The 7 crystals that contain aluminium in this table are compared by effective hole mass, effective electron mass and band gap. The calculations used PBEsol+D3 and were run in GPAW. Before these calculations, the structures had been relaxed with a different method, r2SCAN. Unlike the calculated properties, the mean atomic mass requires nothing beyond the formula.

<table>
<tr><th>crystal</th><th>hole mass (mₑ)</th><th>electron mass (mₑ)</th><th>band gap (eV)</th><th>mean atomic mass (u)</th></tr>
<tr><td>Al2CdTe4 (I-4)</td><td>0.3</td><td>0.2</td><td>1.62</td><td>96.68</td></tr>
<tr><td>Al2GaCd3As3Se3 (Cm)</td><td>0.1</td><td>0.1</td><td>0.73</td><td>76.88</td></tr>
<tr><td>Al3GaSb3P (Pm)</td><td>0.2</td><td>0.2</td><td>0.38</td><td>68.37</td></tr>
<tr><td>AlAgSeS (I2_12_12_1)</td><td>1.0</td><td>0.2</td><td>1.43</td><td>61.47</td></tr>
<tr><td>Al3GaSbAs2P (Pm)</td><td>0.2</td><td>0.1</td><td>0.44</td><td>56.66</td></tr>
<tr><td>AlGa2N3 (Imm2)</td><td>0.5</td><td>0.2</td><td>2.53</td><td>34.74</td></tr>
<tr><td>Al3BAsP3 (Pmm2)</td><td>0.3</td><td>0.4</td><td>0.78</td><td>32.45</td></tr>
</table>

The band gap is largest for AlGa2N3 (2.53 eV) and smallest for Al3GaSb3P (0.38 eV). There is a general tendency for the band gap to be larger where the effective hole mass is larger. Compare Al3GaSb3P (effective hole mass 0.2 mₑ, band gap 0.38 eV) with Al2GaCd3As3Se3 (effective hole mass 0.1 mₑ, band gap 0.73 eV). The effective hole mass is larger for Al3GaSb3P, but the band gap is smaller, contrary to the tendency. Of the crystals in the table, 3 contain phosphorus. Their mean band gap is 0.53 eV, against 1.58 eV for the remaining crystals.